Consider 14 films with (110) faces. For each of them, mean nearest-neighbour distance and surface energy were calculated with MACE-MPA-0, using MACE, and the results are collected in the table.

<table>
<tr><th>crystal</th><th>crystal structure</th><th>film</th><th>mean nearest-neighbour distance (Å)</th><th>surface energy (J/m²)</th></tr>
<tr><td>ZnBeO2(110)</td><td>I-42d</td><td>9.1 Å</td><td>1.705</td><td>1.166</td></tr>
<tr><td>In2Ge2O7(110)</td><td>C2/m</td><td>10.6 Å</td><td>1.845</td><td>0.735</td></tr>
<tr><td>Ta2O5(110)</td><td>Cmmm</td><td>14.9 Å</td><td>1.924</td><td>0.592</td></tr>
<tr><td>FeNiB(110)</td><td>Fmmm</td><td>3.6 Å</td><td>2.002</td><td>2.370</td></tr>
<tr><td>TiC(110)</td><td>rock salt</td><td>9.2 Å</td><td>2.081</td><td>3.436</td></tr>
<tr><td>ZnCdO2(110)</td><td>P4/mmm</td><td>6.8 Å</td><td>2.204</td><td>0.403</td></tr>
<tr><td>HfN(110)</td><td>rock salt</td><td>14.5 Å</td><td>2.215</td><td>2.381</td></tr>
<tr><td>Hf3AlN(110)</td><td>Cmcm</td><td>6.3 Å</td><td>2.269</td><td>2.006</td></tr>
<tr><td>CdO(110)</td><td>rock salt</td><td>9.9 Å</td><td>2.326</td><td>1.089</td></tr>
<tr><td>MgS(110)</td><td>rock salt</td><td>3.7 Å</td><td>2.413</td><td>0.588</td></tr>
<tr><td>Fe2Ni3(110)</td><td>I4/mmm</td><td>5.3 Å</td><td>2.467</td><td>2.389</td></tr>
<tr><td>Al2Pt(110)</td><td>antifluorite</td><td>6.3 Å</td><td>2.525</td><td>1.136</td></tr>
<tr><td>MnPtAs(110)</td><td>half-Heusler</td><td>4.2 Å</td><td>2.540</td><td>0.945</td></tr>
<tr><td>Pt(110)</td><td>fcc</td><td>12.5 Å</td><td>2.740</td><td>2.074</td></tr>
</table>

- Of all entries, TiC(110) shows the highest surface energy (3.436 J/m²), while ZnCdO2(110) shows the lowest (0.403 J/m²).
- Comparing surface energy with mean nearest-neighbour distance row by row, no consistent pattern appears.
- For FeNiB(110) the surface energy is 2.370 J/m², for Fe2Ni3(110) it is 2.389 J/m², nearly equal. Their mean nearest-neighbour distance, however, is 2.002 Å and 2.467 Å respectively.